Table of formation energy and mean nearest-neighbour distance for crystals of space group Pmmm

The following 11 crystals of space group Pmmm were calculated with SevenNet-0, using SevenNet 0.13.0. For each crystal the table shows the formation energy and mean nearest-neighbour distance.

| crystal | formation energy (eV/atom) | mean nearest-neighbour distance (Å) |
|---|---|---|
| TiSi2SnO8 | -2.390 | 1.85 |
| HfSi2SnO8 | -2.378 | 1.89 |
| SiGe2SnO8 | -1.826 | 1.88 |
| Ge3SnO8 | -1.620 | 1.93 |
| PtRhO4 | -0.626 | 2.00 |
| Sn3Pb3Te5S | -0.369 | 3.15 |
| Cd3Pb3Te5S | -0.341 | 3.08 |
| TaCoRhRu | -0.313 | 2.70 |
| FeNi3 | -0.042 | 2.46 |
| MnCoNi2 | 0.023 | 2.48 |
| InCuAgIr | 0.079 | 2.77 |

Crystals with a higher formation energy mostly have a larger mean nearest-neighbour distance as well, though this is a tendency and not a strict rule. Compare MnCoNi2 with Sn3Pb3Te5S. Although MnCoNi2 has the higher formation energy (0.023 eV/atom versus -0.369 eV/atom), its mean nearest-neighbour distance of 2.48 Å is smaller than the 3.15 Å of Sn3Pb3Te5S. FeNi3 is a further exception. Its formation energy is higher than that of Cd3Pb3Te5S (-0.042 eV/atom against -0.341 eV/atom), yet its mean nearest-neighbour distance is smaller than that of Cd3Pb3Te5S (2.46 Å against 3.08 Å).